**Calculated electron affinity and band gap of films with (110) faces**

For each of 15 films with (110) faces, the table gives electron affinity and band gap. The values come from calculations with PBE, carried out in GPAW. The calculations used structures previously relaxed with PBEsol.

| crystal | crystal structure | film | electron affinity (eV) | band gap (eV) |
|---|---|---|---|---|
| TiSnS4(110) | Imma | 12.5 Å | 5.5 | 0.468 |
| HgS(110) | zinc blende | 12.5 Å | 5.0 | 0.506 |
| LiZnN(110) | half-Heusler | 10.3 Å | 3.0 | 0.628 |
| GaAs(110) | zinc blende | 22.0 Å | 4.0 | 0.802 |
| PbTe(110) | rock salt | 9.1 Å | 3.6 | 0.918 |
| GaCuSe2(110) | I-42d | 9.8 Å | 4.0 | 1.097 |
| NaAgCl2(110) | P4/mmm | 11.0 Å | 3.5 | 1.486 |
| In2Ge2O7(110) | C2/m | 10.5 Å | 5.6 | 1.649 |
| CuCl(110) | zinc blende | 5.6 Å | 2.9 | 1.766 |
| SiC(110) | zinc blende | 9.2 Å, H-capped | 3.1 | 2.012 |
| SnO2(110) | I4_1/amd | 5.7 Å | 4.9 | 2.071 |
| MgO(110) | rock salt | 10.4 Å | 2.5 | 2.121 |
| Si2N2O(110) | – | 9 Å, N at the surface | 3.0 | 3.667 |
| NaCl(110) | rock salt | 15.8 Å | 1.8 | 4.404 |
| SiO2(110) | C222_1 | 4.3 Å | 2.1 | 5.958 |

- TiSnS4(110) has the smallest band gap in the table, at 0.468 eV. The largest band gap, 5.958 eV, is found for SiO2(110).
- Crystals with a larger electron affinity tend to have a smaller band gap.
- An exception is SnO2(110): its electron affinity is larger than that of LiZnN(110) (4.9 eV against 3.0 eV), but its band gap is larger (2.071 eV against 0.628 eV).
- Among the 3 crystals that contain silicon, the band gap averages 3.879 eV. The other crystals average 1.493 eV.